**The transverse speed of sound and shear modulus of crystals of three elements**

For 11 crystals of three elements, the table gives the transverse speed of sound and shear modulus. The values come from calculations with PET-OMAD-S, carried out in UPET.

```
crystal          structure  transverse speed of sound (km/s)  shear modulus (GPa)
NbMoSi4               C2/m                             4.677               131.71
FeSeS               Pmn2_1                             4.168               111.35
YRu2P2              I4/mmm                             3.644               102.24
Zr3HfSi8              Amm2                             4.016                93.24
W2MoSn6               C222                             2.458                68.66
CaWO3     cubic perovskite                             2.300                39.18
TiSiO4               F-43m                             3.584                24.21
NaBiSe2               R-3m                             1.867                21.38
ZnCd2Se3              P3m1                             1.806                18.17
MgHgSe2                R3m                             1.477                12.63
Mg4TeSe3                Cm                             1.909                12.56
```

Where the transverse speed of sound is higher, the shear modulus is usually higher too. Mg4TeSe3 and ZnCd2Se3 form an exception. The transverse speed of sound of Mg4TeSe3 (1.909 km/s) is higher than that of ZnCd2Se3 (1.806 km/s). Even so, the shear modulus of Mg4TeSe3 (12.56 GPa) is lower than that of ZnCd2Se3 (18.17 GPa).

Among these crystals, NbMoSi4 reaches the highest transverse speed of sound. The crystal with the lowest transverse speed of sound is MgHgSe2. For the 3 crystals that contain silicon, the mean transverse speed of sound is 4.092 km/s. It is 2.454 km/s for all other crystals. With a transverse speed of sound of 3.644 km/s, YRu2P2 is close to TiSiO4 at 3.584 km/s. Its shear modulus of 102.24 GPa, however, lies well apart from the 24.21 GPa of TiSiO4.